## Distance to the site's neighbours and maximum gap near the Fermi level in point defects in crystals that contain germanium

Here we compare 7 point defects in crystals that contain germanium. We calculate their distance to the site's neighbours and maximum gap near the Fermi level with PBEsol, using Quantum ESPRESSO 7.5.

```
crystal   crystal structure                      defect  mean distance to neighbours (Å)  max. gap near the Fermi level (eV)
GeSnO4                 Cmmm  Cl-doped, cell of 24 atoms                           2.4222                               0.357
GeO2               P4_12_12                      25% Ga                           1.8383                               3.270
Si5Ge3                P-43m  Ga-doped, cell of 32 atoms                           2.4125                               0.303
Si3GeO8                 P-4   N-doped, cell of 24 atoms                           1.7093                               3.245
Sc2Ge2S5                  –               20% As, sheet                           2.6402                               0.244
Si2GeN4              P2_1/m   S-doped, cell of 28 atoms                           2.2004                               2.899
Si3Ge3N8                P-6                     12.5% O                           1.9360                               2.248
```

Where the maximum gap near the Fermi level is larger, the distance to the site's neighbours tends to be smaller. Cl-doped GeSnO4 and Ga-doped Si5Ge3 break the tendency. The maximum gap near the Fermi level is larger for Cl-doped GeSnO4 (0.357 eV, against 0.303 eV), while the distance to the site's neighbours is larger for Cl-doped GeSnO4 (2.4222 Å, against 2.4125 Å). The maximum gap near the Fermi level is largest for GeO2 with 25% Ga and smallest for Sc2Ge2S5 with 20% As: 3.270 eV against 0.244 eV.